The density, minimum direct gap and effective hole mass shown for the following 16 crystals that contain aluminium were obtained by calculation, with optB88-vdW as the method and SIESTA 5.4.2 as the code.

| crystal | structure | density (g/cm³) | minimum direct gap (eV) | hole mass (mₑ) |
|---|---|---|---|---|
| NaLiAl2S4 | C222_1 | 1.98 | 3.43 | 1.07 |
| NaLiAl2Se4 | C222_1 | 3.20 | 2.54 | 0.88 |
| Al2GaInP4 | Pm | 3.34 | 1.47 | 0.35 |
| Sc3AlN4 | Imm2 | 3.55 | 1.94 | 0.39 |
| AlGaInP3 | P3m1 | 3.64 | 0.77 | 0.26 |
| Al2TeSe | Cm | 3.72 | 1.25 | 0.40 |
| Al3Sb2As | I-4m2 | 3.90 | 0.96 | 0.17 |
| Al3BiSb2 | I-4m2 | 4.67 | 0.62 | 0.10 |
| Al2GaInN4 | Pm | 4.99 | 1.69 | 1.03 |
| AlGa2N3 | I-4m2 | 5.03 | 2.32 | 0.46 |
| LiLu4AlS8 | F-43m | 5.15 | 1.08 | 0.55 |
| Ga3AlN4 | Cm | 5.24 | 2.23 | 0.46 |
| YAlO3 | cubic perovskite | 5.29 | 3.47 | 0.75 |
| AlIn3N4 | Cm | 5.99 | 0.32 | 0.16 |
| LaAlO3 | R-3c | 6.35 | 3.95 | 1.65 |
| LuAlGa2O6 | R3 | 6.75 | 2.91 | 1.96 |

- The effective hole mass is largest for LuAlGa2O6 and smallest for Al3BiSb2, with values of 1.96 mₑ and 0.10 mₑ.
- As a rule, the effective hole mass is larger where the minimum direct gap is larger, though the trend is not strict.
- The trend does not hold for Sc3AlN4 and LiLu4AlS8. Although Sc3AlN4 has a larger minimum direct gap (1.94 eV versus 1.08 eV), its effective hole mass is smaller, at 0.39 mₑ compared with 0.55 mₑ.
- On average, the effective hole mass is 1.45 mₑ for the 3 crystals that contain oxygen, and 0.48 mₑ for the rest.